Listed here are 12 single layers that contain sulfur together with their electron affinity and ionisation energy, each value having been calculated at the LDA level in GPAW. The atomic positions and cell shapes had been optimized beforehand with rev-vdW-DF2.

```
crystal,electron affinity (eV),ionisation energy (eV)
Ge4Te2SeS,3.981,4.5
SnS,3.386,4.8
Ge2SeS,3.673,4.9
GeSnS2,4.137,5.1
GeS,3.652,5.2
PdS2,4.698,5.8
CrSBr,5.598,5.9
WS2,4.086,6.0
CrGaS2Br2,5.715,6.0
MoS2,4.448,6.2
PtSnS4,5.168,6.3
HfSnS4,6.609,6.7
```

The ionisation energy is highest for HfSnS4, with 6.7 eV, and lowest for Ge4Te2SeS, with 4.5 eV. As a rule, those crystals whose ionisation energy is higher also have an electron affinity that is larger. Not every pair follows the trend. MoS2, whose ionisation energy is higher than that of CrSBr (6.2 eV versus 5.9 eV), has an electron affinity of 4.448 eV, which is smaller than the 5.598 eV found for CrSBr. For the 4 crystals that contain germanium, the ionisation energy averages 4.9 eV. The other crystals have a mean value of 6.0 eV.